Here we turn to 9 bismuth-doped crystals. Their maximum atomic spin moment, distance to the site's neighbours, gap between filled and empty levels and substitution energy, as listed in the table, come from calculations with PBEsol performed in the unnamed plane-wave code.

```
crystal,crystal structure,defect,max. spin moment of an atom (μB),mean distance to neighbours (Å),gap between filled and empty levels (eV),substitution energy (eV)
TiO2,I4_1/amd,"Bi-doped, cell of 30 atoms",0.13,2.1570,0.091,7.67
ZrO2,P2_1/c,"Bi-doped, cell of 48 atoms",0.15,2.2638,0.115,8.23
Ga2TeSe2,I4_1md,"Bi-doped, cell of 30 atoms",0.32,2.7116,0.352,1.19
Si2GeO6,C2,"Bi-doped, cell of 36 atoms",0.15,2.0882,0.426,3.70
Mg2SiO4,P-3m1,"Bi-doped, cell of 42 atoms",0.26,2.1026,0.319,7.66
MgGeN2,Pna2_1,"Bi-doped, cell of 32 atoms",0.19,2.1977,0.000,4.10
In2Ge2O7,C2/m,"Bi-doped, cell of 33 atoms",0.21,2.0891,0.000,3.68
SiO2,C2/c,"Bi-doped, cell of 24 atoms",0.20,2.1079,0.234,7.26
Ga2TeS2,I4_1md,"Bi-doped, cell of 40 atoms",0.33,2.7096,0.521,1.19
```

The maximum atomic spin moment ranges from 0.13 μB for Bi-doped TiO2 to 0.33 μB for Bi-doped Ga2TeS2. Where the maximum atomic spin moment is larger, the substitution energy is usually lower. Counter to this trend, the maximum atomic spin moment of Bi-doped Mg2SiO4 (0.26 μB) is larger than that of Bi-doped Si2GeO6 (0.15 μB), and yet the substitution energy of Bi-doped Mg2SiO4 (7.66 eV) is higher than that of Bi-doped Si2GeO6 (3.70 eV). A mean maximum atomic spin moment of 0.18 μB holds for the 6 crystals that contain oxygen, and one of 0.28 μB for all other entries. The defects are neutral, and their energies refer to atoms exchanged with the pure elements.